Fermi velocities for a set of crystals that contain nitrogen

Below are 18 crystals that contain nitrogen. Their Fermi velocities were calculated using LDA as implemented in Quantum ESPRESSO. All structures were relaxed with PBE before these calculations. The mean atomic mass follows from the formula alone and needs no calculation.

\begin{tabular}{lrr}
\hline
crystal & mean Fermi velocity (×10⁵ m/s) & mean atomic mass (u) \\
\hline
VN (NiAs type) & 2.7 & 32.47 \\
TiNbN2 (R-3m) & 7.1 & 42.20 \\
NbCrCN (R3m) & 2.7 & 42.73 \\
AlFeAsN (P3m1) & 2.8 & 42.94 \\
VMoN2 (P-3m1) & 4.8 & 43.73 \\
Zr2CN (R-3m) & 8.0 & 52.12 \\
ZrN (rock salt) & 10.1 & 52.62 \\
ZrNbN2 (P-6m2) & 4.2 & 53.04 \\
NbN (rock salt) & 8.2 & 53.46 \\
MoN (NiAs type) & 6.9 & 54.98 \\
TaCrN2 (P3m1) & 3.1 & 65.24 \\
Mo2N (R-3m) & 4.0 & 68.64 \\
HfNbCN (P3m1) & 4.7 & 74.35 \\
TaNbN2 (P4/mmm) & 8.5 & 75.47 \\
TaNbN2 (P-6m2) & 4.3 & 75.47 \\
HfMoN2 (P-6m2) & 4.6 & 75.61 \\
AlGaBiN (Pmm2) & 6.9 & 79.92 \\
In2SbN (P-4m2) & 5.1 & 91.35 \\
\hline
\end{tabular}

- Although their mean atomic masses are close, at 74.35 u for HfNbCN and 75.47 u for TaNbN2 (P4/mmm), the Fermi velocities differ clearly: 4.7 ×10⁵ m/s against 8.5 ×10⁵ m/s.
- Knowing the mean atomic mass of a crystal here says little about its Fermi velocity.
- Of the crystals listed, 3 contain zirconium. Their mean Fermi velocity is 7.4 ×10⁵ m/s, compared with 5.1 ×10⁵ m/s for the rest.